Each row of the table is one of 17 crystals of space group P-6m2. The columns give the maximum zone-centre phonon frequency without LO shift and elastic constant C33. All entries were obtained with LDA in CP2K 2026.2.

```
crystal    max. phonon at Γ, no LO shift (cm⁻¹)  C33 (GPa)
AlBSbN                                      947         33
GaB3P2N2                                   1140         32
TiMoS4                                      449         66
B4PN3                                      1680         30
AlB3P2N2                                   1170         29
CdSiSe2                                     337        117
SiGe                                        474        203
AlBAsN                                      964         34
AlGaIn2O6                                   739        312
Ga2SeS                                      351         35
Zn2PCl                                      267        140
In3Br2Cl                                    154         51
MoTeSe                                      340         52
Ca2PBr                                      249        132
CrMoS4                                      514         64
GaN                                         743         35
CrMoSe4                                     404         47
```

Crystals with a higher elastic constant C33 mostly have a lower maximum zone-centre phonon frequency without LO shift. AlGaIn2O6 and In3Br2Cl go against this tendency. AlGaIn2O6 has the higher elastic constant C33, 312 GPa against 51 GPa. Yet its maximum zone-centre phonon frequency without LO shift is higher, 739 cm⁻¹ against 154 cm⁻¹. A further counterexample is SiGe compared with MoTeSe. The elastic constant C33 of SiGe is 203 GPa. The elastic constant C33 of MoTeSe is 52 GPa. Even so, the maximum zone-centre phonon frequency without LO shift of SiGe is higher: 474 cm⁻¹ for SiGe against 340 cm⁻¹ for MoTeSe. Taken together, the 6 crystals that contain nitrogen average 32 GPa in elastic constant C33. The remaining crystals average 111 GPa. The elastic constant C33 ranges from 29 GPa for AlB3P2N2 to 312 GPa for AlGaIn2O6.